The table lists the band gaps of 12 crystals that contain oxygen, calculated with PBEsol in the unnamed code. The mean atomic mass in the table is not a result of the calculations. It follows directly from the chemical formula.

```
crystal    structure  band gap (eV)  mean atomic mass (u)
ZnPbO3           R3c           0.00                  64.1
HgO           P3_221           1.44                 108.3
Hf6Al2O15       Cmm2           3.18                  59.3
HfPbO3         Pm-3m           2.37                  86.7
BaCeO3          R-3c           2.25                  65.1
NaLaO2          R-3m           3.92                  48.5
AlWO4           C2/m           1.08                  45.8
TiO2              Cm           1.87                  26.6
Si3O            R-3c           0.00                  25.1
K2MoO4          C2/m           4.33                  34.0
Sb2O3          Fd-3m           2.97                  58.3
K3OI           Pm-3m           1.10                  52.0
```

We find no clear link between the band gap and the mean atomic mass in this set.